Calculated mean nearest-neighbour distance, bulk modulus and estimated Vickers hardness of crystals that contain arsenic

The table below lists the calculated mean nearest-neighbour distance, bulk modulus and estimated Vickers hardness of 11 crystals that contain arsenic. All values were obtained with PET-OMat-S in UPET.

<table>
<tr><th>crystal</th><th>structure</th><th>mean nearest-neighbour distance (Å)</th><th>bulk modulus (GPa)</th><th>estimated Vickers hardness (GPa)</th></tr>
<tr><td>Al6AsP5</td><td>Cm</td><td>2.39</td><td>80.10</td><td>6.91</td></tr>
<tr><td>Ga3InBAs5</td><td>R3m</td><td>2.39</td><td>62.27</td><td>5.29</td></tr>
<tr><td>AlGa5As4P2</td><td>P1</td><td>2.42</td><td>65.09</td><td>6.24</td></tr>
<tr><td>AlIn2As2P</td><td>Imm2</td><td>2.50</td><td>57.13</td><td>4.61</td></tr>
<tr><td>Ga2In2As3P</td><td>Pmm2</td><td>2.52</td><td>55.23</td><td>4.71</td></tr>
<tr><td>GaIn5As3P3</td><td>P31m</td><td>2.55</td><td>53.86</td><td>4.40</td></tr>
<tr><td>In5As4N</td><td>I-4m2</td><td>2.55</td><td>55.74</td><td>4.11</td></tr>
<tr><td>Al2GaSb2As</td><td>Imm2</td><td>2.56</td><td>50.85</td><td>4.69</td></tr>
<tr><td>In4AsP3</td><td>P-43m</td><td>2.60</td><td>55.09</td><td>4.51</td></tr>
<tr><td>In6SbAsP4</td><td>Pm</td><td>2.61</td><td>50.51</td><td>4.16</td></tr>
<tr><td>In6SbAs5</td><td>Cm</td><td>2.69</td><td>45.41</td><td>3.54</td></tr>
</table>

As a rule, though not without exceptions, a larger mean nearest-neighbour distance goes along with a lower bulk modulus in this set. An exception is AlGa5As4P2: its mean nearest-neighbour distance is larger than that of Ga3InBAs5 (2.42 Å against 2.39 Å), yet its bulk modulus is higher (65.09 GPa against 62.27 GPa).